Computed elastic constant C12 and elastic constant C11 for a set of crystals that contain titanium

We compute the elastic constant C12 and elastic constant C11 of 16 crystals that contain titanium with CHGNet 0.3.0, using the chgnet package, and collect the results in the table below. We obtain the mean atomic mass from the chemical formula, not from the calculations.

```
crystal     structure  C12 (GPa)  C11 (GPa)  mean atomic mass (u)
Sr2TiCoO6      P4/mmm      27.99      166.6                  37.8
Ti3WPb3O12         R3      33.71       45.8                  60.1
NaTiAgWO6          R3      76.53      171.6                  45.9
TiAl2BiO6          R3      85.96      178.2                  40.7
TiO2            Fd-3m      86.12      140.1                  26.6
Sc2TiBiO6          R3     116.35      182.0                  44.3
MgTi2NiO6          R3     124.07      248.5                  27.5
Ti2CdNiO6          R3     129.10      234.7                  36.3
Ti2FeRuO6          R3     131.03      202.9                  34.9
TiNiO3            R-3     132.30      245.6                  30.9
SrTiRu2O6      P4/mmm     146.27      344.0                  43.4
TiO2         P4_2/mnm     160.61      246.4                  26.6
Hf2TiMoO8       P-42m     173.76      358.1                  52.4
Hf2TiNbO8       P-42m     178.07      288.4                  52.1
TiVO4            R-3m     178.74      301.9                  27.1
TiVO4           I-4m2     213.14      182.6                  27.1
```

The highest elastic constant C11 belongs to Hf2TiMoO8 (358.1 GPa) and the lowest elastic constant C11 to Ti3WPb3O12 (45.8 GPa). A higher elastic constant C12 mostly goes with a higher elastic constant C11 in this set. The trend does not hold for TiVO4 (I-4m2) and MgTi2NiO6. Although the elastic constant C12 of TiVO4 (I-4m2) is higher (213.14 GPa against 124.07 GPa), its elastic constant C11 is lower (182.6 GPa against 248.5 GPa).